This section reports the mean nearest-neighbour distance and density of 11 crystals of space group P6_3/mmc. The values were computed at the LDA level using SIESTA 5.4.2. The mean atomic mass is determined by the formula and does not depend on the calculations.

| crystal | mean nearest-neighbour distance (Å) | mean atomic mass (u) | density (g/cm³) |
|---|---|---|---|
| NaS | 2.500 | 27.5 | 2.229 |
| BN | 1.446 | 12.4 | 2.412 |
| Al3Si | 2.753 | 27.3 | 2.950 |
| ScInS3 | 2.498 | 51.2 | 3.847 |
| Al3Ge | 2.821 | 38.4 | 3.881 |
| Na3Bi | 3.107 | 69.5 | 3.996 |
| Al3Sn | 2.890 | 49.9 | 4.426 |
| ZnTe | 2.614 | 96.5 | 5.847 |
| InC | 2.202 | 63.4 | 6.662 |
| VTe2 | 2.673 | 102.0 | 7.091 |
| NaAuS | 2.648 | 84.0 | 7.160 |

Knowing the mean nearest-neighbour distance of a crystal in this table says little about its density. Down the group, the mean nearest-neighbour distance rises at each step: Al3Si 2.753 Å, Al3Ge 2.821 Å, Al3Sn 2.890 Å. The mean nearest-neighbour distance ranges from 1.446 Å for BN to 3.107 Å for Na3Bi.